Using PBEsol in VASP, mean nearest-neighbour distance, density and formation energy were calculated for 10 crystals of space group R3m that contain phosphorus, and the table gives the results. The mean atomic mass needs no calculation of the crystal, since the formula fixes it.

| crystal | mean nearest-neighbour distance (Å) | density (g/cm³) | formation energy (eV/atom) | mean atomic mass (u) |
|---|---|---|---|---|
| VPO3 | 1.727 | 3.47 | -1.8411 | 26.0 |
| Al4GaAs4P | 2.427 | 3.78 | -0.4236 | 50.8 |
| Sn2AsP | 2.568 | 4.55 | 0.0563 | 85.8 |
| In2B2AsP3 | 2.186 | 4.85 | 0.1733 | 52.4 |
| In7As2P5 | 2.560 | 5.02 | -0.1949 | 79.2 |
| In3B2As3P2 | 2.275 | 5.16 | 0.1417 | 65.3 |
| ZnInPTe | 2.458 | 5.28 | -0.2970 | 84.7 |
| In5Sb4P | 2.736 | 5.54 | -0.0669 | 109.2 |
| In8Sb3As4P | 2.650 | 5.55 | -0.1204 | 100.9 |
| AuAsPCl | 2.552 | 6.51 | 0.1486 | 84.6 |

In5Sb4P shows the largest mean nearest-neighbour distance here (2.736 Å), VPO3 the smallest (1.727 Å). A tendency is clear: where the mean nearest-neighbour distance is larger, the mean atomic mass is mostly higher too. Against the trend, the mean atomic mass of In7As2P5 (79.2 u) is lower than that of ZnInPTe (84.7 u), even though the mean nearest-neighbour distance of In7As2P5 is larger, 2.560 Å against 2.458 Å. For Al4GaAs4P and ZnInPTe, similar values of mean nearest-neighbour distance, 2.427 Å and 2.458 Å, come with distinct values of mean atomic mass, 50.8 u and 84.7 u.